This table gathers the shear modulus, density, maximum zone-centre phonon frequency without LO shift and formation energy of 11 crystals that contain zirconium, all computed at the PET-OMAD-S level with UPET 0.3.1.

```json
[
  {"crystal": "Zr3Sn", "structure": "Pm-3n", "shear modulus (GPa)": 33, "density (g/cm³)": 7.6, "max. phonon at Γ, no LO shift (cm⁻¹)": 203.52, "formation energy (eV/atom)": -0.43},
  {"crystal": "ZrHfTa2W2", "structure": "Pmma", "shear modulus (GPa)": 47, "density (g/cm³)": 14.7, "max. phonon at Γ, no LO shift (cm⁻¹)": 243.73, "formation energy (eV/atom)": -0.05},
  {"crystal": "ZrWGe", "structure": "Ima2", "shear modulus (GPa)": 86, "density (g/cm³)": 11.3, "max. phonon at Γ, no LO shift (cm⁻¹)": 298.94, "formation energy (eV/atom)": -0.28},
  {"crystal": "ZrTiSi2", "structure": "Pmmm", "shear modulus (GPa)": 49, "density (g/cm³)": 5.1, "max. phonon at Γ, no LO shift (cm⁻¹)": 366.54, "formation energy (eV/atom)": -0.60},
  {"crystal": "ZrTaVSi6", "structure": "P2", "shear modulus (GPa)": 110, "density (g/cm³)": 6.3, "max. phonon at Γ, no LO shift (cm⁻¹)": 404.35, "formation energy (eV/atom)": -0.56},
  {"crystal": "ZrVSi2", "structure": "Pmc2_1", "shear modulus (GPa)": 92, "density (g/cm³)": 5.4, "max. phonon at Γ, no LO shift (cm⁻¹)": 464.78, "formation energy (eV/atom)": -0.65},
  {"crystal": "Zr2Hf3N5", "structure": "C2/m", "shear modulus (GPa)": 146, "density (g/cm³)": 11.3, "max. phonon at Γ, no LO shift (cm⁻¹)": 554.60, "formation energy (eV/atom)": -1.96},
  {"crystal": "ZrHf2TiN4", "structure": "Cm", "shear modulus (GPa)": 143, "density (g/cm³)": 10.4, "max. phonon at Γ, no LO shift (cm⁻¹)": 580.83, "formation energy (eV/atom)": -1.94},
  {"crystal": "ZrTiNbN3", "structure": "Imm2", "shear modulus (GPa)": 133, "density (g/cm³)": 7.2, "max. phonon at Γ, no LO shift (cm⁻¹)": 583.30, "formation energy (eV/atom)": -1.69},
  {"crystal": "Sr2ZrHfN4", "structure": "C2/m", "shear modulus (GPa)": 118, "density (g/cm³)": 7.4, "max. phonon at Γ, no LO shift (cm⁻¹)": 597.12, "formation energy (eV/atom)": -1.52},
  {"crystal": "ZrTiMo4N6", "structure": "P-3m1", "shear modulus (GPa)": 202, "density (g/cm³)": 8.3, "max. phonon at Γ, no LO shift (cm⁻¹)": 956.46, "formation energy (eV/atom)": -0.93}
]
```

Read row by row, the table suggests that the maximum zone-centre phonon frequency without LO shift mostly follows the shear modulus upward. The tendency does not hold everywhere. For Zr2Hf3N5, the shear modulus is 146 GPa, above the 118 GPa of Sr2ZrHfN4, but the maximum zone-centre phonon frequency without LO shift of Zr2Hf3N5, 554.60 cm⁻¹, is lower than that of Sr2ZrHfN4, 597.12 cm⁻¹. A mean shear modulus of 148 GPa is found for the 5 entries that contain nitrogen, compared with 70 GPa for the rest.